Listed below are the calculated band gaps of 7 crystals that contain germanium. The calculations were done with PBE0 in VASP. Before these calculations, the structures were relaxed with a different method, PBE. The mean atomic mass in the table is not a result of the calculations. It follows directly from the chemical formula.

<table>
<tr><th>crystal</th><th>structure</th><th>mean atomic mass (u)</th><th>band gap (eV)</th></tr>
<tr><td>Si3GeO8</td><td>P-4</td><td>23.7</td><td>7.76</td></tr>
<tr><td>Si3GeO8</td><td>C2</td><td>23.7</td><td>7.33</td></tr>
<tr><td>Si3Ge3N8</td><td>P-6</td><td>29.6</td><td>5.19</td></tr>
<tr><td>Si7Ge</td><td>P-4m2</td><td>33.7</td><td>1.81</td></tr>
<tr><td>Si7Ge</td><td>P-43m</td><td>33.7</td><td>1.67</td></tr>
<tr><td>GeO2</td><td>P6_222</td><td>34.9</td><td>5.44</td></tr>
<tr><td>SiGe2Sn</td><td>P-4m2</td><td>73.0</td><td>1.10</td></tr>
</table>

Of all entries, Si3GeO8 (P-4) shows the largest band gap, at 7.76 eV, while SiGe2Sn shows the smallest band gap, at 1.10 eV. Looking down the table, one sees that the mean atomic mass mostly runs opposite to the band gap: crystals with a larger band gap usually have a lower mean atomic mass. The trend does not hold for GeO2 and Si7Ge (P-4m2). Although GeO2 has the larger band gap of the two (5.44 eV against 1.81 eV), its mean atomic mass is higher than that of Si7Ge (P-4m2) (34.9 u against 33.7 u).